## Crystals of space group R3m that contain lead: calculated lattice parameter a, density, band gap and formation energy

For each of 6 crystals of space group R3m that contain lead, the workflow calculated the lattice parameter a, density, band gap and formation energy with LDA, using Quantum ESPRESSO. The results are collected in the following table.

<table>
<tr><th>crystal</th><th>a (Å)</th><th>density (g/cm³)</th><th>band gap (eV)</th><th>formation energy (eV/atom)</th></tr>
<tr><td>CdPbS2</td><td>4.1141</td><td>5.66</td><td>1.0</td><td>-0.4717</td></tr>
<tr><td>Ga5PbP4</td><td>3.8446</td><td>5.33</td><td>0.0</td><td>-0.2402</td></tr>
<tr><td>CdPbSe2</td><td>4.2767</td><td>6.25</td><td>0.8</td><td>-0.3518</td></tr>
<tr><td>SiGePb2</td><td>3.6457</td><td>8.01</td><td>0.0</td><td>0.2408</td></tr>
<tr><td>CdPbTe2</td><td>4.5416</td><td>6.24</td><td>0.7</td><td>-0.1764</td></tr>
<tr><td>GePb5C4</td><td>3.7866</td><td>9.56</td><td>0.0</td><td>1.3283</td></tr>
</table>

- As a broad tendency, the crystals with a larger lattice parameter a are also the ones with a larger band gap, though not in every case.
- The tendency does not hold for CdPbTe2 and CdPbS2. Here the crystal with the larger lattice parameter a is CdPbTe2 (4.5416 Å against 4.1141 Å), but the band gap of CdPbTe2 (0.7 eV) is smaller than that of CdPbS2 (1.0 eV).
- Of the crystals in the table, CdPbTe2 has the largest lattice parameter a, at 4.5416 Å, and SiGePb2 the smallest lattice parameter a, at 3.6457 Å.
- The 3 crystals that contain cadmium have a mean lattice parameter a of 4.3108 Å, while the remaining crystals average 3.7590 Å.

Band gaps calculated with LDA are usually smaller than measured ones.